Here are 10 crystals with the zinc-blende structure with their density and volume per atom. The values come from r2SCAN calculations run in VASP 6.6.1. No calculation is behind the mean atomic mass. It is read off the formula.

| crystal | mean atomic mass (u) | density (g/cm³) | volume per atom (Å³) |
|---|---|---|---|
| AuW | 190 | 13.12 | 24.10 |
| PtSe | 137 | 10.13 | 22.46 |
| SnTe | 123 | 4.44 | 46.03 |
| TiSe | 63 | 4.49 | 23.48 |
| CuCl | 49 | 4.28 | 19.20 |
| NiP | 45 | 4.78 | 15.58 |
| BAs | 43 | 5.19 | 13.71 |
| TiO | 32 | 4.31 | 12.30 |
| TiH | 24 | 4.00 | 10.14 |
| MgO | 20 | 2.83 | 11.82 |

The density runs from 2.83 g/cm³ for MgO up to 13.12 g/cm³ for AuW. As a rule, though with exceptions, the density is higher where the mean atomic mass is higher. This does not hold for SnTe and BAs, though: the mean atomic mass of SnTe is higher (123 u compared with 43 u), yet its density is lower than that of BAs (4.44 g/cm³ compared with 5.19 g/cm³). SnTe comes out less dense than BAs despite its heavier atoms. This follows from the volume per atom: 46.03 Å³ for SnTe, 13.71 Å³ for BAs. With density equal to mass over volume per atom, the extra room wins.